# Calculated substitution energy and change in volume per atom for cadmium-doped crystals that contain phosphorus

In this section we compare 10 cadmium-doped crystals that contain phosphorus. With PET-OMat-S in UPET 0.3.1, we calculate their substitution energy and change in volume per atom, which the table lists.

```
crystal	crystal structure	defect	substitution energy (eV)	change in volume (%)
Li2AuP	P6_3/mmc	Cd-doped, cell of 32 atoms	1.63	1.85
Al3Ga3PN5	P3m1	Cd-doped, cell of 36 atoms	1.83	1.66
Al2GaInP4	R3m	Cd-doped, cell of 32 atoms	1.61	1.58
Al3AsP2	Imm2	Cd-doped, cell of 30 atoms	1.54	1.57
AlGa3As2P2	Cm	Cd-doped, cell of 32 atoms	0.99	1.32
Ga3SbAsP	P3m1	Cd-doped, cell of 24 atoms	0.43	1.16
Au2P3	C2/m	Cd-doped, cell of 30 atoms	0.30	1.15
Al4In4Sb3AsP4	R3m	Cd-doped, cell of 32 atoms	0.51	-0.11
In2AsP	P3m1	Cd-doped, cell of 36 atoms	0.49	-0.16
AlGaInP3	P3m1	Cd-doped, cell of 24 atoms	0.80	-0.20
```

The substitution energy and the change in volume per atom mostly rise together: a higher substitution energy usually comes with a larger change in volume per atom. Cd-doped AlGaInP3 does not follow this trend. Its substitution energy is higher than that of Cd-doped Ga3SbAsP (0.80 eV against 0.43 eV), but its change in volume per atom is smaller (-0.20 % against 1.16 %). If we split the table, the 4 crystals that contain indium reach a mean change in volume per atom of 0.28 %, and the rest reach 1.45 %. At 1.85 %, the change in volume per atom of Cd-doped Li2AuP is the largest change in volume per atom in the table. The smallest change in volume per atom belongs to Cd-doped AlGaInP3, with -0.20 %.

Each defect is neutral, and its energy refers to exchange of atoms with the pure elements.